### Calculated densities of states near the Fermi level of crystals that contain carbon

I calculated the densities of states near the Fermi level of 9 crystals that contain carbon with LDA, using GPAW, and collect the results in the table below. For the geometries, I used structures relaxed beforehand with a different method, PBEsol. The mean atomic mass follows from the formula and does not depend on the calculations.

```
crystal           DOS within 0.2 eV of the Fermi level (states/eV per atom)  mean atomic mass (u)
Ti2VCN2 (P3m1)                                                         0.44                    31
Nb2RuWC4 (Pmm2)                                                        0.42                    65
HfVMoC2 (R3m)                                                          0.32                    70
HfTa2C3 (I4/mmm)                                                       0.29                    96
HfC (rock salt)                                                        0.14                    95
Si3C (P-4m2)                                                           0.14                    24
SiGePbC (P3m1)                                                         0.13                    80
Si6GeC (Pm)                                                            0.09                    32
PC2N (P222_1)                                                          0.07                    17
```

Knowing the density of states near the Fermi level of a crystal here gives no clear indication of its mean atomic mass. In this set, the density of states near the Fermi level is highest for Ti2VCN2 and lowest for PC2N, at 0.44 states/eV per atom and 0.07 states/eV per atom respectively.